# Elastic constant C11 and formation energy for crystals that contain niobium

Below are elastic constant C11 and formation energy of 10 crystals that contain niobium, all computed with r2SCAN in the unnamed code.

| crystal | C11 (GPa) | formation energy (eV/atom) |
|---|---|---|
| TaNbMo2 (Heusler) | 399 | -0.1629 |
| NbNiMo2 (Heusler) | 246 | 0.2595 |
| Ta2NbSiC4 (P3m1) | 353 | -0.0999 |
| TiNb2C3 (P-3m1) | 570 | -0.8306 |
| SrNbO3 (cubic perovskite) | 376 | -3.0919 |
| Nb2W3 (R-3m) | 390 | -0.0610 |
| NbCu2Ir (P4/mmm) | 283 | -0.0491 |
| Hf2TaNbC4 (P4/mmm) | 563 | -0.9409 |
| Nb3Al2W3 (R32) | 327 | -0.1446 |
| TiNbAlC (P-6m2) | 336 | -0.7556 |

- The formation energy is mostly lower where the elastic constant C11 is higher.
- Nb2W3 and TiNbAlC break the pattern. The elastic constant C11 of Nb2W3 is higher (390 GPa against 336 GPa), but its formation energy is higher (-0.0610 eV/atom against -0.7556 eV/atom).
- Formation energy ranges from -3.0919 eV/atom for SrNbO3 to 0.2595 eV/atom for NbNiMo2.